## Crystals that contain tantalum and their volumes per atom

This table covers volumes per atom for 12 crystals that contain tantalum. The numbers come from calculations. They were run in the unnamed plane-wave code with HSEsol+SOC. The mean atomic mass comes straight from the chemical formula. It is not part of the calculations.

\begin{tabular}{lrr}
\hline
crystal & volume per atom (Å³) & mean atomic mass (u) \\
\hline
Ti2Ta (Cmcm) & 17.112 & 92 \\
Ta5Mo3 (P4/mmm) & 16.578 & 149 \\
Ta2Al3Pt (P6\_3/mmc) & 15.075 & 106 \\
Ta2Al3Ir (P6\_3/mmc) & 14.946 & 106 \\
Ta2Al3Rh (P6\_3/mmc) & 14.900 & 91 \\
Ta2Al3Ni (P6\_3/mmc) & 14.318 & 84 \\
TaNbBi2O8 (P2) & 12.900 & 68 \\
TiTaNb2C4 (P3m1) & 12.302 & 58 \\
ZrTaN2 (Pmma) & 10.912 & 75 \\
TaNbGa2O8 (P2) & 10.342 & 45 \\
TaNbN2 (Pmma) & 10.294 & 75 \\
TaMoN2 (Pmma) & 9.980 & 76 \\
\hline
\end{tabular}

The mean atomic mass and the volume per atom tend to rise together. A higher mean atomic mass usually comes with a larger volume per atom. Some crystals may not follow. An exception is TaMoN2 compared with TiTaNb2C4. Its mean atomic mass is higher: 76 u versus 58 u. Its volume per atom is smaller: 9.980 Å³ versus 12.302 Å³.